Results for crystals that contain indium, density, elastic constant C11 and elastic constant C12

Here are calculated values for 16 crystals that contain indium, covering density, elastic constant C11 and elastic constant C12, obtained with PBE using the unnamed code.

| crystal | structure | density (g/cm³) | C11 (GPa) | C12 (GPa) |
|---|---|---|---|---|
| In2O3 | R-3c | 6.963 | 257.33 | 133.0 |
| Hf3InN4 | Pm-3m | 11.975 | 428.78 | 118.3 |
| GaIn3N4 | P-43m | 6.549 | 178.18 | 108.6 |
| ScInN2 | R-3m | 6.366 | 356.98 | 103.7 |
| Ga2InCuO4 | P-6m2 | 6.448 | 226.98 | 80.2 |
| Sc3In2N5 | I4/mmm | 5.953 | 363.49 | 66.5 |
| InAlN2 | P4/nmm | 6.420 | 384.70 | 50.8 |
| Al2Ga3InN6 | P-4m2 | 5.320 | 326.18 | 48.9 |
| InP | rock salt | 5.701 | 145.10 | 38.9 |
| Al2InSbP2 | P3m1 | 3.815 | 111.03 | 37.6 |
| Y2Al5In | I4/mmm | 4.375 | 147.98 | 31.2 |
| AlIn2Sb2P | P3m1 | 4.758 | 81.51 | 30.8 |
| ZnAlInSe4 | I-4 | 4.691 | 50.43 | 28.8 |
| InAlSb2 | R3m | 4.822 | 77.29 | 26.6 |
| AlGa2In2Sb5 | R3m | 5.114 | 74.93 | 26.5 |
| In2Te5 | I4/m | 5.573 | 26.89 | -3.5 |

- Of all the entries, Hf3InN4 shows the highest density (11.975 g/cm³) and Al2InSbP2 the lowest (3.815 g/cm³).
- As a rough rule in this table, the density is higher for crystals whose elastic constant C12 is higher, although not every pair follows it.
- This does not hold for Al2InSbP2 and In2Te5: the elastic constant C12 of Al2InSbP2 is higher (37.6 GPa compared with -3.5 GPa), but its density is lower, 3.815 g/cm³ against 5.573 g/cm³.
- For the 8 crystals that contain aluminium, the mean density is 4.914 g/cm³. The rest of the table averages 6.941 g/cm³.